The table below lists the calculated minimum direct gaps of 8 crystals of 5 elements, obtained with r2SCAN in VASP. The crystal structures used here had previously been relaxed with PBE. Mean atomic masses need no calculation of this kind, since they follow from the formula.

| crystal | structure | mean atomic mass (u) | minimum direct gap (eV) |
|---|---|---|---|
| Y4Sc2InBN8 | Pm | 43 | 1.5 |
| BaSrHfPbO6 | Pmm2 | 71 | 1.9 |
| Sc2AlGaIn2N6 | Cm | 42 | 2.1 |
| NaLi2HfCuSe4 | P-42m | 66 | 2.8 |
| BaSrHfTiO6 | Pmm2 | 55 | 3.0 |
| LiScZrHfO6 | I-4 | 42 | 3.6 |
| LiLaZrHfO6 | I-4 | 51 | 4.3 |
| LiYZrHfO6 | I-4 | 46 | 4.6 |

Comparing mean atomic mass with minimum direct gap row by row, no consistent pattern appears. Moving one element down its group yields LiScZrHfO6 3.6 eV, LiYZrHfO6 4.6 eV, LiLaZrHfO6 4.3 eV, but the minimum direct gap does not rise or fall consistently along it. Splitting the table helps. For the 3 crystals that contain zirconium, the mean minimum direct gap is 4.2 eV, and for the remaining ones it is 2.3 eV. Reading down the column, LiYZrHfO6 has the largest minimum direct gap, 4.6 eV, and Y4Sc2InBN8 the smallest, 1.5 eV.